Entropy at 298 K and Debye temperature for a set of crystals that contain beryllium

For 9 crystals that contain beryllium, entropy at 298 K and Debye temperature were calculated with Quantum ESPRESSO 7.5 at the PBEsol level, and the results are collected below.

| crystal | structure | entropy at 298 K (J/(K·mol of atoms)) | elastic Debye temperature (K) |
|---|---|---|---|
| BeO | P4_2/mnm | 7 | 1138 |
| BeS | zinc blende | 15 | 714 |
| Be2AlRh3 | P-3m1 | 23 | 542 |
| Ti2BeRu | P4/mmm | 23 | 519 |
| ZnBeS2 | R3m | 22 | 469 |
| BeSe | zinc blende | 22 | 453 |
| Be2TeSe | P-4m2 | 24 | 381 |
| Zn3BeSe4 | P-43m | 32 | 305 |
| BeCdTeSe | Pmm2 | 35 | 240 |

At 35 J/(K·mol of atoms), the entropy at 298 K of BeCdTeSe is the highest in the set, while BeO comes lowest with 7 J/(K·mol of atoms). As a rule, a higher Debye temperature goes along with a lower entropy at 298 K in this table. Against this trend, Be2AlRh3 has a higher Debye temperature than ZnBeS2 (542 K and 469 K), but its entropy at 298 K of 23 J/(K·mol of atoms) is higher than the 22 J/(K·mol of atoms) of ZnBeS2. Ti2BeRu and BeSe also go against the tendency. Although the Debye temperature of Ti2BeRu is higher (519 K against 453 K), its entropy at 298 K of 23 J/(K·mol of atoms) is higher than the 22 J/(K·mol of atoms) found for BeSe. Of the crystals listed, 4 contain selenium. Their mean entropy at 298 K is 28 J/(K·mol of atoms), while the remaining ones average 18 J/(K·mol of atoms).